For 10 crystals that contain gallium, the band gaps given below were calculated with OFR2 using VASP 6.6.1. The structures used here had first been relaxed with r2SCAN. The formula alone fixes the mean atomic mass, so this column is not a calculated result.

| crystal | structure | mean atomic mass (u) | band gap (eV) |
|---|---|---|---|
| NbGaO4 | C2/m | 37.77 | 3.644 |
| GaInAs2 | Imma | 83.60 | 0.000 |
| Ga2GeO5 | C2/c | 36.51 | 2.700 |
| TaGaO4 | C2/m | 52.44 | 4.214 |
| Ga5In3C6 | Pm | 54.65 | 0.000 |
| VGaO4 | C2/m | 30.78 | 2.262 |
| Ga3In2Sb5 | R3m | 104.76 | 0.000 |
| GaSbO4 | C2/m | 42.58 | 1.498 |
| Ga2In3Tl3C6 | Pm | 83.51 | 0.000 |
| GaInAs2 | R-3m | 83.60 | 0.000 |

A higher mean atomic mass tends to go with a smaller band gap in this table. For TaGaO4 and VGaO4, the mean atomic mass is 52.44 u and 30.78 u, and the band gap is 4.214 eV and 2.262 eV. Here the crystal with the higher mean atomic mass has the larger band gap, against the tendency. Averaged over the 5 crystals that contain indium, the band gap is 0.000 eV. For the remaining crystals the mean is 2.864 eV.